**The maximum gap near the Fermi level and maximum atomic spin moment of point defects in crystals that contain oxygen from calculation**

The table below collects the maximum gap near the Fermi level and maximum atomic spin moment of 14 point defects in crystals that contain oxygen, all of which were calculated at the WC level with SIESTA. All crystals were first relaxed at the PBEsol level, and these structures were then used throughout.

```
crystal    crystal structure                                                               defect  max. gap near the Fermi level (eV)  max. spin moment of an atom (μB)
Y2O3                    Ia-3                                     H interstitial, cell of 41 atoms                                3.48                             0.190
LiNbO3                   R-3                                    Nb interstitial, cell of 41 atoms                                1.86                             0.222
Cs6CuAuO2              P-6m2                           Cs vacancy (site 2 of 2), cell of 29 atoms                                1.52                             0.243
GeO2                  P3_221                                                             16.7% Bi                                2.25                             0.285
MgSnO2                P2_1/m                                           Ga-doped, cell of 32 atoms                                0.52                             0.462
CaV2O6                  C2/m                                           Ti-doped, cell of 27 atoms                                2.59                             0.470
ZnCdSnO4                Pmma                                         Zn vacancy, cell of 27 atoms                                0.66                             0.504
InGaZnO4                 R3m                                         Ga vacancy, cell of 27 atoms                                1.36                             0.514
HfO2                P4_2/nmc  Hf vacancy, +3% biaxial strain in the (001) plane, cell of 23 atoms                                3.73                             0.604
MgPbO3                   R3c                                           Cu-doped, cell of 40 atoms                                0.60                             0.638
CdSeO3                  Pnma                                                              8.33% N                                2.14                             0.680
ZrHfTi2O8               C222                                         Ti vacancy, cell of 35 atoms                                1.55                             0.898
HfTi2VO8                P2/m                                    Li interstitial, cell of 25 atoms                                1.20                             1.339
Hf2TiVO8                  Pm                                           Cl-doped, cell of 24 atoms                                2.54                             1.698
```

Across the table, the maximum atomic spin moment and the maximum gap near the Fermi level appear largely unrelated. Although the maximum atomic spin moments of Ga-doped MgSnO2 (0.462 μB) and Ti-doped CaV2O6 (0.470 μB) are almost equal, their maximum gaps near the Fermi level differ markedly, at 0.52 eV and 2.59 eV.